For 10 crystals of space group Amm2, the formation energy and mean nearest-neighbour distance were calculated with PBE, using VASP. The results are collected in the table that follows. The mean atomic mass in the table is not a result of the calculations. It follows directly from the chemical formula. It should be kept in mind that such calculations say nothing about whether every one of these crystals can be synthesised. Some are known only as theoretical structures.

```
crystal     mean atomic mass (u)  formation energy (eV/atom)  mean nearest-neighbour distance (Å)
SrTi2PbO6                     49                     −2.7510                                1.994
TiWO5                         45                     −2.4421                                1.896
Hf3Nb5N8                      70                     −1.3180                                2.192
ZnCdSn2O4                     60                     −1.0705                                2.130
Ta2Nb3C2N3                    71                     −0.8122                                2.238
TaV2CN2                       54                     −0.8104                                2.129
La2CdGe                      116                     −0.5473                                3.035
Zn3AlPt3Sn                   116                     −0.3964                                2.621
HfTaSi                       129                     −0.3176                                2.773
Ga2CoAg                       77                      0.0312                                2.489
```

Among these crystals, La2CdGe has the largest mean nearest-neighbour distance, at 3.035 Å, and TiWO5 the smallest, at 1.896 Å. A larger mean nearest-neighbour distance usually goes along with a higher mean atomic mass, although the pattern is not strict. One departure from the rule concerns La2CdGe and HfTaSi. Although La2CdGe has the larger mean nearest-neighbour distance (3.035 Å, compared with 2.773 Å), its mean atomic mass of 116 u is lower than the 129 u of HfTaSi.